### Results for crystals that contain palladium: degree of spin polarisation near the Fermi level, density of states near the Fermi level and mean nearest-neighbour distance

The table below lists the degree of spin polarisation near the Fermi level, density of states near the Fermi level and mean nearest-neighbour distance of 9 crystals that contain palladium, all of which I calculated with LDA in the unnamed plane-wave code.

```
crystal     structure  degree of spin polarisation (%)  DOS within 0.2 eV of the Fermi level (states/eV per atom)  mean nearest-neighbour distance (Å)
Fe3NiPdPt        P3m1                               42                                                      0.606                                 2.40
Co2Pd2SiGe      P-6m2                               18                                                      0.697                                 2.41
Fe5Co4Pd       P4/mmm                               61                                                      0.839                                 2.41
Co5Pd2Pt         P3m1                               43                                                      0.942                                 2.46
FeCo5Pd2         P3m1                               41                                                      0.956                                 2.43
Co5NiPd2         P3m1                               54                                                      0.976                                 2.43
Co2Ni2Pd         I4mm                               73                                                      1.170                                 2.43
MnCoNi3Pd3      P-4m2                               61                                                      1.486                                 2.53
FePd        CsCl type                               85                                                      1.508                                 2.57
```

At the top of the range for degree of spin polarisation near the Fermi level is FePd with 85 %, and at the bottom is Co2Pd2SiGe with 18 %. There is a rough trend in the table. The crystals with a higher degree of spin polarisation near the Fermi level usually also have a higher density of states near the Fermi level. An example that breaks the pattern is Fe5Co4Pd compared with FeCo5Pd2. Its degree of spin polarisation near the Fermi level (61 %) is higher than that of FeCo5Pd2 (41 %), and still its density of states near the Fermi level (0.839 states/eV per atom) is lower than the 0.956 states/eV per atom of FeCo5Pd2.